# Notes on crystals of three elements: volume per atom and minimum direct gap

The following 16 crystals of three elements were calculated with GAM. The program was VASP 6.6.1. The table shows their volume per atom and minimum direct gap.

| crystal | volume per atom (Å³) | minimum direct gap (eV) |
|---|---|---|
| SrCa2Se3 (P-3m1) | 29.15 | 2.9 |
| Mg4Se3S (P-43m) | 26.27 | 2.7 |
| SrCa2S3 (P-3m1) | 25.17 | 3.3 |
| AlCuS2 (P6_3/mmc) | 19.04 | 2.0 |
| TiPtGe (half-Heusler) | 18.09 | 1.5 |
| TiPtSi (half-Heusler) | 16.78 | 1.6 |
| Mg3PN (Pm-3m) | 14.63 | 1.4 |
| SnPbO3 (I4/mcm) | 14.27 | 1.7 |
| SrSnO3 (I4/mcm) | 13.91 | 1.5 |
| In2Ge2O7 (C2/m) | 13.56 | 1.9 |
| CaSnO3 (I4/mcm) | 13.14 | 2.1 |
| ZnSnO3 (I4/mcm) | 12.43 | 0.5 |
| AlAgO2 (P6_3/mmc) | 11.71 | 2.2 |
| AgPN2 (I-42d) | 11.49 | 2.8 |
| HfSiO4 (I4_1/amd) | 10.92 | 5.5 |
| AlWO4 (C2/m) | 10.20 | 1.2 |

For these crystals, the minimum direct gap and the volume per atom appear to be unrelated. Among these crystals, the minimum direct gap of HfSiO4 is largest, namely 5.5 eV. That of ZnSnO3 is smallest, namely 0.5 eV.